### Lattice parameter a and band gap of crystals of space group P6_3mc that contain selenium

This page collects calculated values of lattice parameter a and band gap for 18 crystals of space group P6_3mc that contain selenium. All calculations were carried out in GPAW 26.7.0 with r2SCAN+D3(BJ).

| crystal | a (Å) | band gap (eV) |
|---|---|---|
| SnTeSe | 3.984 | 0.000 |
| TiSe2 | 3.534 | 0.000 |
| TiSeS | 3.464 | 0.000 |
| ZrTeSe | 3.801 | 0.218 |
| HfTeSe | 3.772 | 0.307 |
| ZnHgSe2 | 4.139 | 0.344 |
| SnSe2 | 3.823 | 0.778 |
| MoTeSe | 3.415 | 0.786 |
| MoSeS | 3.234 | 0.897 |
| WTeSe | 3.411 | 0.937 |
| ZrSeS | 3.725 | 1.004 |
| WSeS | 3.231 | 1.043 |
| SnSeS | 3.740 | 1.076 |
| Al2TeSe | 3.914 | 1.260 |
| GaInSeS | 3.803 | 1.343 |
| AlSe | 3.743 | 1.471 |
| GaSe | 3.756 | 1.471 |
| Ga2SeS | 3.673 | 1.665 |

Averaged over the 3 crystals that contain gallium, the band gap is 1.493 eV. The remaining crystals average 0.675 eV. The band gap and the lattice parameter a appear to be unrelated for the crystals considered here.